The table gives the band gap, electron affinity and ionisation energy calculated for 7 films with (11-20) faces. The calculations were performed with the unnamed plane-wave code at the HSE06 level. Prior to these calculations, all structures were relaxed at the r2SCAN level.

```
crystal             crystal structure    film  band gap (eV)  electron affinity (eV)  ionisation energy (eV)
MnNiF6(11-20)                     R-3  12.4 Å           0.47                   8.642                   9.108
Hg3TeS2(11-20)                   P3m1   4.4 Å           2.02                   3.807                   5.830
MgZn2Cd2Te5(11-20)                R3m   6.7 Å           2.51                   3.312                   5.826
In4CdSb4S(11-20)                  R3m   4.5 Å           1.78                   3.482                   5.264
ScInN2(11-20)                    R-3m  11.5 Å           1.29                   3.237                   4.529
CsCrS2(11-20)                    R-3m   7.3 Å           1.55                   2.229                   3.782
SrCaCu2P2(11-20)                P-3m1   8.0 Å           1.34                   2.352                   3.696
```

Among the crystals considered, MnNiF6(11-20) has the largest electron affinity, at 8.642 eV, while the smallest electron affinity, 2.229 eV, is obtained for CsCrS2(11-20). On the whole, crystals with a higher ionisation energy are found to have a larger electron affinity. Contrary to this tendency, MgZn2Cd2Te5(11-20) has a higher ionisation energy than In4CdSb4S(11-20) (5.826 eV against 5.264 eV), while its electron affinity is smaller (3.312 eV against 3.482 eV).